The following table gives calculated values for the lattice parameter a, minimum optical phonon frequency and maximum zone-centre phonon frequency without LO shift of 11 crystals with the cubic Laves structure. The calculations were carried out in GPAW with PBEsol. The column of mean atomic masses requires no calculation of this kind, since it is determined by the formula alone.

```
crystal,a (Å),mean atomic mass (u),min. optical phonon at Γ (cm⁻¹),"max. phonon at Γ, no LO shift (cm⁻¹)"
HfCo2,6.7882,98.8,111,330.7
MgCu2,6.9546,50.5,107,316.1
TiZn2,7.0238,59.5,94,335.5
TiV2,7.0343,49.9,-119,345.6
YCo2,7.0591,68.9,118,258.5
YFe2,7.1386,66.9,154,271.3
MgAl2,7.6334,26.1,113,440.3
LaIr2,7.6387,174.5,58,199.6
LuAl2,7.6781,76.3,111,434.3
MgAu2,7.7195,139.4,-37,242.4
YAl2,7.8079,47.6,160,399.4
```

The table suggests an inverse connection between mean atomic mass and maximum zone-centre phonon frequency without LO shift. Crystals with a higher mean atomic mass usually show a lower maximum zone-centre phonon frequency without LO shift. Not every crystal fits this picture. For LuAl2 the mean atomic mass is 76.3 u, which is higher than the 50.5 u of MgCu2, but for MgCu2 the maximum zone-centre phonon frequency without LO shift is 316.1 cm⁻¹, and that of LuAl2, 434.3 cm⁻¹, is higher. Among these crystals, the maximum zone-centre phonon frequency without LO shift is highest for MgAl2 and lowest for LaIr2, with values of 440.3 cm⁻¹ and 199.6 cm⁻¹ respectively.

Beginners should take care when reading the phonon frequencies in this table. A negative entry does not describe an ordinary vibration but stands for an imaginary frequency, which means that the structure is not stable in the form given.